The following table holds calculated values of the minimum optical phonon frequency and maximum zone-centre phonon frequency without LO shift for 11 crystals of two elements. The calculations were done with TPSS in VASP. No calculation was needed for the mean atomic mass, since it follows from the formula.

```
crystal	mean atomic mass (u)	min. optical phonon at Γ (cm⁻¹)	max. phonon at Γ, no LO shift (cm⁻¹)
Mg2Si (antifluorite)	25.56	257.02	275
CrSi2 (P6_422)	36.06	205.72	488
TiSi (Cmmm)	37.98	162.81	372
GeO2 (rutile)	34.88	140.92	820
NbMo3 (Cu3Au type)	95.19	130.69	260
GaN (wurtzite)	41.87	126.17	675
TiO2 (P4_2/mnm)	26.62	126.14	794
PdTe2 (CdI2 type)	120.54	76.80	178
LaSn3 (Cu3Au type)	123.76	61.24	147
SiSn (R-3m)	73.40	50.87	442
CdTe (wurtzite)	120.00	29.06	134
```

- The minimum optical phonon frequency ranges from 29.06 cm⁻¹ for CdTe to 257.02 cm⁻¹ for Mg2Si.
- Where the mean atomic mass is higher, the minimum optical phonon frequency is mostly lower.
- Against this tendency, TiSi has a higher mean atomic mass than TiO2 (37.98 u against 26.62 u) and still a higher minimum optical phonon frequency (162.81 cm⁻¹ against 126.14 cm⁻¹).
- A further exception is found for PdTe2 and SiSn: PdTe2 has the higher mean atomic mass (120.54 u against 73.40 u), yet its minimum optical phonon frequency is higher than that of SiSn (76.80 cm⁻¹ against 50.87 cm⁻¹).